For each of 10 crystals of three elements, the Young's modulus and longitudinal speed of sound were calculated with PET-OMat-S using UPET and are given in the table below.

| crystal | Young's modulus (GPa) | longitudinal speed of sound (km/s) |
|---|---|---|
| CdHg3Se4 (P-43m) | 39.24 | 3.0 |
| AlCuRu (half-Heusler) | 30.15 | 4.8 |
| LiCu2H6 (P321) | 86.32 | 5.4 |
| Ti3Co4Cu (R-3m) | 121.90 | 5.6 |
| GaIn5N6 (P31m) | 157.90 | 5.6 |
| TaNbRu6 (P4/mmm) | 299.39 | 5.7 |
| CoNi3H4 (Pm-3m) | 160.57 | 6.1 |
| CrW2O9 (Cmmm) | 208.76 | 6.8 |
| Ti3Al8Mo (Imm2) | 158.73 | 7.0 |
| Al4PN3 (Amm2) | 196.03 | 9.1 |

The extremes of Young's modulus are 299.39 GPa for TaNbRu6 and 30.15 GPa for AlCuRu. Sorting by longitudinal speed of sound shows a tendency: a higher longitudinal speed of sound is usually paired with a higher Young's modulus. One exception is Ti3Al8Mo against TaNbRu6: Ti3Al8Mo has the higher longitudinal speed of sound (7.0 km/s against 5.7 km/s), yet its Young's modulus is lower (158.73 GPa against 299.39 GPa). Averaged over the 3 crystals that contain copper, the Young's modulus is 79.46 GPa. Over the remaining crystals it is 174.37 GPa.